Entries: 16 crystals of space group Fm-3m. Columns: elastic constant C12, minimum optical phonon frequency and mean nearest-neighbour distance, as calculated with SevenNet-l3i5 in SevenNet.

<table>
<tr><th>crystal</th><th>C12 (GPa)</th><th>min. optical phonon at Γ (cm⁻¹)</th><th>mean nearest-neighbour distance (Å)</th></tr>
<tr><td>HfTiBr6</td><td>12</td><td>-28.8</td><td>2.623</td></tr>
<tr><td>Ta3Nb</td><td>170</td><td>106.7</td><td>2.877</td></tr>
<tr><td>Na2TaNbO6</td><td>72</td><td>-125.7</td><td>2.159</td></tr>
<tr><td>NbW3</td><td>264</td><td>138.1</td><td>2.789</td></tr>
<tr><td>HfTaF6</td><td>26</td><td>25.4</td><td>2.055</td></tr>
<tr><td>LaLuAl2O6</td><td>137</td><td>-264.8</td><td>2.029</td></tr>
<tr><td>Ca2TiMoO6</td><td>158</td><td>-215.9</td><td>2.121</td></tr>
<tr><td>RbKCa2F6</td><td>19</td><td>-76.1</td><td>2.437</td></tr>
<tr><td>Ba2TiNbO6</td><td>100</td><td>109.0</td><td>2.209</td></tr>
<tr><td>LaScAl2O6</td><td>145</td><td>-298.7</td><td>2.022</td></tr>
<tr><td>Y6Al2O</td><td>49</td><td>-75.1</td><td>2.580</td></tr>
<tr><td>KLaTi2O6</td><td>104</td><td>-152.1</td><td>2.129</td></tr>
<tr><td>TiIr7</td><td>295</td><td>71.5</td><td>2.732</td></tr>
<tr><td>BaSrZr2O6</td><td>76</td><td>-136.3</td><td>2.288</td></tr>
<tr><td>TiSnPb2O6</td><td>112</td><td>-108.2</td><td>2.166</td></tr>
<tr><td>Ca2MgTeO6</td><td>69</td><td>-209.8</td><td>2.105</td></tr>
</table>

The mean nearest-neighbour distance and the elastic constant C12 show no clear relation in this table. For HfTaF6 and LaScAl2O6 the mean nearest-neighbour distance is close, 2.055 Å against 2.022 Å, while the elastic constant C12 clearly differs, 26 GPa against 145 GPa. Imaginary frequencies appear in the table as negative values, and their presence means the structure is not stable in this form.